On the minimum optical phonon frequency, formation energy, maximum zone-centre phonon frequency without LO shift and lattice thermal conductivity at 300 K of crystals that contain indium

Calculations with r2SCAN in the unnamed plane-wave code gave the minimum optical phonon frequency, formation energy, maximum zone-centre phonon frequency without LO shift and lattice thermal conductivity at 300 K of 8 crystals that contain indium, which are collected in the table below.

```json
[
  {"crystal": "In5Sb3As2", "structure": "Imm2", "min. optical phonon at Γ (cm⁻¹)": 38, "formation energy (eV/atom)": -0.2888, "max. phonon at Γ, no LO shift (cm⁻¹)": 213.05, "lattice thermal conductivity at 300 K (W/(m K))": 11.1},
  {"crystal": "In7Sb3As4", "structure": "R3m", "min. optical phonon at Γ (cm⁻¹)": 22, "formation energy (eV/atom)": -0.2990, "max. phonon at Γ, no LO shift (cm⁻¹)": 215.37, "lattice thermal conductivity at 300 K (W/(m K))": 10.2},
  {"crystal": "In5SbAs3P", "structure": "R3m", "min. optical phonon at Γ (cm⁻¹)": 29, "formation energy (eV/atom)": -0.3303, "max. phonon at Γ, no LO shift (cm⁻¹)": 307.33, "lattice thermal conductivity at 300 K (W/(m K))": 12.7},
  {"crystal": "In6SbAs3P2", "structure": "P3m1", "min. optical phonon at Γ (cm⁻¹)": 27, "formation energy (eV/atom)": -0.3262, "max. phonon at Γ, no LO shift (cm⁻¹)": 319.95, "lattice thermal conductivity at 300 K (W/(m K))": 13.3},
  {"crystal": "Al3Ga2InSb6", "structure": "P3m1", "min. optical phonon at Γ (cm⁻¹)": 28, "formation energy (eV/atom)": -0.2287, "max. phonon at Γ, no LO shift (cm⁻¹)": 326.63, "lattice thermal conductivity at 300 K (W/(m K))": 19.0},
  {"crystal": "In5AsP4", "structure": "Imm2", "min. optical phonon at Γ (cm⁻¹)": 51, "formation energy (eV/atom)": -0.3770, "max. phonon at Γ, no LO shift (cm⁻¹)": 334.82, "lattice thermal conductivity at 300 K (W/(m K))": 38.3},
  {"crystal": "Al2In2SbP3", "structure": "Amm2", "min. optical phonon at Γ (cm⁻¹)": 55, "formation energy (eV/atom)": -0.4108, "max. phonon at Γ, no LO shift (cm⁻¹)": 412.76, "lattice thermal conductivity at 300 K (W/(m K))": 20.3},
  {"crystal": "ScInO3", "structure": "R32", "min. optical phonon at Γ (cm⁻¹)": 162, "formation energy (eV/atom)": -2.8132, "max. phonon at Γ, no LO shift (cm⁻¹)": 627.20, "lattice thermal conductivity at 300 K (W/(m K))": 10.6}
]
```

The table showed a tendency for the minimum optical phonon frequency to be lower in crystals where the formation energy was higher. This tendency did not hold for In5Sb3As2 and In6SbAs3P2. Although In5Sb3As2 had the higher formation energy (-0.2888 eV/atom against -0.3262 eV/atom), its minimum optical phonon frequency of 38 cm⁻¹ was higher than the 27 cm⁻¹ of In6SbAs3P2. The tendency was likewise broken by Al3Ga2InSb6 relative to In7Sb3As4. With -0.2287 eV/atom, the formation energy of Al3Ga2InSb6 was higher than the -0.2990 eV/atom of In7Sb3As4, whereas the minimum optical phonon frequency of Al3Ga2InSb6 was higher, at 28 cm⁻¹ compared with 22 cm⁻¹.